## Electron affinity and minimum direct gap in sheets that contain selenium

Calculations with PBEsol+D3 in PySCF give the electron affinity and minimum direct gap of the 7 sheets that contain selenium shown in the table. All structures are those obtained by prior relaxation with PBE+D3(BJ).

```
crystal              form  electron affinity (eV)  minimum direct gap (eV)
In2SeS       single layer                    3.84                     1.82
Sb2Te2Se     single layer                    4.33                     0.93
As2Se3           3 layers                    4.33                     0.71
In3Se2S      single layer                    4.57                     1.73
InSe             2 layers                    4.63                     1.06
Sb2TeSe2         3 layers                    4.71                     0.32
BiSb3Te2Se4      2 layers                    4.73                     0.49
```

Of the crystals listed, BiSb3Te2Se4 has the largest electron affinity (4.73 eV) and In2SeS the smallest electron affinity (3.84 eV). Electron affinity and minimum direct gap tend to move in opposite directions, a larger electron affinity mostly going with a smaller minimum direct gap. The tendency does not hold for InSe and As2Se3: the electron affinity of InSe is larger (4.63 eV against 4.33 eV), while its minimum direct gap is larger (1.06 eV against 0.71 eV).